Computed volume per atom, formation energy and density of selected crystals that contain antimony

The following entries cover 9 crystals that contain antimony. Their volume per atom, formation energy and density are calculated values, obtained with r2SCAN in the unnamed code. Mean atomic masses are derived from the formulae, not from the calculations.

```
crystal       structure  volume per atom (Å³)  formation energy (eV/atom)  mean atomic mass (u)  density (g/cm³)
Ca4BiSbO           I4mm                26.098                      -1.796                 72.44            4.609
Ag3SbO4             R3c                15.415                      -0.639                 63.67            6.859
Li4Ag2BiSb        P-4m2                18.829                      -0.445                 71.78            6.330
Al4Sb3As          P-43m                27.713                      -0.336                 68.52            4.105
In4SbP3           P-43m                27.943                      -0.298                 84.25            5.006
In2SbAs            Pmm2                31.785                      -0.294                106.58            5.568
Ga4BSb2As3          R3m                23.004                      -0.182                 75.80            5.471
Cu2Au4Pd3Sb3       P3m1                20.379                       0.092                133.29           10.861
Ag2AuSb           P-3m1                20.021                       0.130                133.62           11.082
```

The volume per atom ranges from 15.415 Å³ for Ag3SbO4 to 31.785 Å³ for In2SbAs. On the whole, the volume per atom is smaller where the density is higher. Compared with Ca4BiSbO, In2SbAs has the higher density (5.568 g/cm³ against 4.609 g/cm³) and yet the larger volume per atom (31.785 Å³ against 26.098 Å³). The greater density of In2SbAs compared with Ca4BiSbO, despite its larger volume per atom, follows from its higher mean atomic mass: 106.58 u as opposed to 72.44 u. Since density is mean atomic mass over volume per atom, the heavier atoms more than offset the extra volume. The 3 crystals that contain silver have a mean volume per atom of 18.088 Å³, against 26.154 Å³ for the others.